## Maximum gap near the Fermi level and change in volume per atom of point defects in crystals that contain arsenic

This table gives calculated maximum gap near the Fermi level and change in volume per atom for 12 point defects in crystals that contain arsenic. The method is r2SCAN, and the calculations were done in VASP 6.6.1.

```
crystal      crystal structure                      defect  max. gap near the Fermi level (eV)  change in volume (%)
AlGa3SbAs3                Amm2  Cd-doped, cell of 32 atoms                                0.61                 1.033
Sr3AlAs3                  Cmce  Si-doped, cell of 28 atoms                                1.12                -0.454
Al5SbAs3P                  R3m  Sn-doped, cell of 40 atoms                                0.69                 1.255
In4As3P                     Cm                    8.33% Si                                0.27                -0.144
AlGaInAs3                 P3m1                    11.1% Si                                0.56                 0.305
Ga2InAs3                  Pmm2                     16.7% C                                0.22                -9.450
AlInAs2                     Cm  Si-doped, cell of 24 atoms                                1.03                -1.754
Al3BiSbAs                 P3m1  Ga-doped, cell of 24 atoms                                0.29                -0.165
AlGa5As6                    Pm  Sn-doped, cell of 24 atoms                                0.79                 3.425
Al2Ga3As4P                 R3m                     6.25% S                                0.99                -0.189
Al3InSb2AsP               Pmm2  Te-doped, cell of 32 atoms                                0.88                 2.115
Al3InSb3As                 R3m                    8.33% Se                                0.44                -0.622
```

Knowing the maximum gap near the Fermi level of a crystal here says little about its change in volume per atom. The maximum gap near the Fermi level is largest for Si-doped Sr3AlAs3, at 1.12 eV, and smallest for Ga2InAs3 with 16.7% C, at 0.22 eV.